## Calculated density and volume per atom for crystals that contain arsenic

Calculations with PBE in the unnamed code give the density and volume per atom shown here. The set holds 8 crystals that contain arsenic. The formula fixes the mean atomic mass. It is not an output of the calculations.

```
crystal             density (g/cm³)  volume per atom (Å³)  mean atomic mass (u)
BAs (Cmm2)                      5.1                  13.9                  42.9
B2As3 (P-3m1)                   5.3                  15.6                  49.3
EuFe4As12 (Im-3)                7.2                  17.2                  75.0
As3P (P6_3/mmc)                 5.8                  18.2                  63.9
AuAs3 (I4/mmm)                  8.9                  19.7                 105.4
PtAs (zinc blende)             10.1                  22.3                 135.0
AlAs4 (P-3m1)                   4.6                  23.8                  65.3
Ga3In2As3 (P3m1)                5.3                  26.0                  82.9
```

Look at volume per atom and mean atomic mass side by side. A larger volume per atom usually comes with a higher mean atomic mass. AlAs4 goes against this. Its volume per atom is larger than that of AuAs3, 23.8 Å³ against 19.7 Å³. Yet its mean atomic mass is lower: 65.3 u against 105.4 u. This is not the only exception. Ga3In2As3 has a larger volume per atom than PtAs, at 26.0 Å³ against 22.3 Å³. But the mean atomic mass of Ga3In2As3 is lower than that of PtAs: 82.9 u compared with 135.0 u. At the top of the range is Ga3In2As3, with the largest volume per atom: 26.0 Å³. At the bottom is BAs, with 13.9 Å³.